### Debye temperature, minimum optical phonon frequency and maximum zone-centre phonon frequency without LO shift for a set of crystals that contain gold

The 6 crystals that contain gold in the table are listed with their Debye temperature, minimum optical phonon frequency and maximum zone-centre phonon frequency without LO shift. These were obtained from calculations with r2SCAN in VASP.

| crystal | elastic Debye temperature (K) | min. optical phonon at Γ (cm⁻¹) | max. phonon at Γ, no LO shift (cm⁻¹) |
|---|---|---|---|
| InAu3 (Cu3Au type) | 122.2 | 45 | 131 |
| Au2Pb (cubic Laves) | 141.1 | -25 | 174 |
| In3AuSb2Te2 (P-4m2) | 176.0 | 18 | 179 |
| AuPt3 (Cu3Au type) | 218.5 | 111 | 180 |
| Cu3Au (Cu3Au type) | 299.7 | 126 | 221 |
| AlAuTe2 (I-42d) | 190.7 | 20 | 311 |

In the table, Cu3Au has the highest Debye temperature, at 299.7 K, and InAu3 has the lowest Debye temperature, at 122.2 K. The maximum zone-centre phonon frequency without LO shift and the Debye temperature tend to rise together. An exception: AlAuTe2, with a higher maximum zone-centre phonon frequency without LO shift than AuPt3 (311 cm⁻¹ against 180 cm⁻¹), has a Debye temperature of 190.7 K, which is lower than the 218.5 K of AuPt3. Negative values in the phonon table are to be read as imaginary frequencies. They indicate that this form of the structure is not stable.